## Density, volume per atom and band gap of crystals of space group Amm2

What follows are the calculated density, volume per atom and band gap of 14 crystals of space group Amm2. The method was AM05, and the program was SIESTA. No calculation was needed for the mean atomic mass. The chemical formula fixes it.

```
crystal       density (g/cm³)  mean atomic mass (u)  volume per atom (Å³)  band gap (eV)
Zn2Pb6Te5Se3             7.70                   141                30.317           0.00
SnPbSbCl                 6.68                   121                30.035           0.00
In4AsP3                  4.88                    78                26.662           0.35
Cd4SeS3                  5.08                    78                25.533           1.01
La2AuPt                 10.92                   167                25.459           0.00
Al3InP4                  3.03                    40                21.919           1.35
Al4AsP3                  2.68                    34                21.335           1.26
Ga4AsP3                  4.38                    56                21.160           1.31
RbAgB2F8                 3.16                    31                16.082           3.93
BaSrZr2O6                5.80                    50                14.407           3.12
BaHf2PbO6                9.29                    80                14.260           3.57
Sr2ZrHfO6                6.42                    54                14.000           3.48
Ni2Pt4Si3               13.56                   109                13.359           0.00
BaCaTi2O6                5.04                    37                12.168           2.08
```

The series Al4AsP3 1.26 eV, Ga4AsP3 1.31 eV, In4AsP3 0.35 eV swaps one element for the next one down its group. The band gap goes up at some steps and down at others. There is a clear tendency here. The band gap is usually smaller when the mean atomic mass is higher.

The tendency does not hold for BaHf2PbO6 and Al4AsP3. Of the two, BaHf2PbO6 has the higher mean atomic mass, at 80 u compared with 34 u. But its band gap of 3.57 eV is larger than the 1.26 eV of Al4AsP3. Split the table in two. The 4 crystals that contain oxygen average 3.06 eV in band gap, and the remaining ones average 0.92 eV.